Volume per atom and density across crystals that contain niobium

For this table we took 10 crystals that contain niobium and ran PET-MAD-S 1.6 calculations in UPET 0.3.1 to get their volume per atom and density. The mean atomic mass in the table was not a calculated result. It followed directly from the formula.

| crystal | structure | mean atomic mass (u) | volume per atom (Å³) | density (g/cm³) |
|---|---|---|---|---|
| Nb6AuIr | P-4m2 | 118.33 | 17.448 | 11.26 |
| HfNbMo2N4 | P2/m | 64.92 | 10.685 | 10.09 |
| Li2TaNbO6 | C2 | 38.37 | 11.835 | 5.38 |
| TaNb5N6 | C2/m | 60.79 | 10.806 | 9.34 |
| NbVSiGe | Pmmm | 61.14 | 15.136 | 6.71 |
| Sr2NbAlO6 | Fm-3m | 39.11 | 11.818 | 5.50 |
| NbMo | Cmmm | 94.43 | 16.824 | 9.32 |
| TaNbSi2 | R-3m | 82.51 | 16.726 | 8.19 |
| Nb3CN2 | Amm2 | 53.12 | 11.761 | 7.50 |
| TaNb3AsP3 | Cm | 78.44 | 16.318 | 7.98 |

We saw volume per atom follow mean atomic mass in the main, so that a higher mean atomic mass usually went with a larger volume per atom. HfNbMo2N4 and Li2TaNbO6 were among the cases that broke the trend. With 64.92 u, HfNbMo2N4 had a mean atomic mass that was higher than the 38.37 u of Li2TaNbO6, and still its volume per atom of 10.685 Å³ was smaller than the 11.835 Å³ of Li2TaNbO6. Another case like that was TaNb5N6 versus Sr2NbAlO6. The mean atomic mass of TaNb5N6 came out at 60.79 u and that of Sr2NbAlO6 at 39.11 u, so TaNb5N6 was ahead there, but the volume per atom of TaNb5N6 was smaller at 10.806 Å³, compared with 11.818 Å³ for Sr2NbAlO6. For TaNb5N6 and NbVSiGe the mean atomic mass was practically the same (60.79 u and 61.14 u), while the volume per atom was not, with 10.806 Å³ for TaNb5N6 and 15.136 Å³ for NbVSiGe.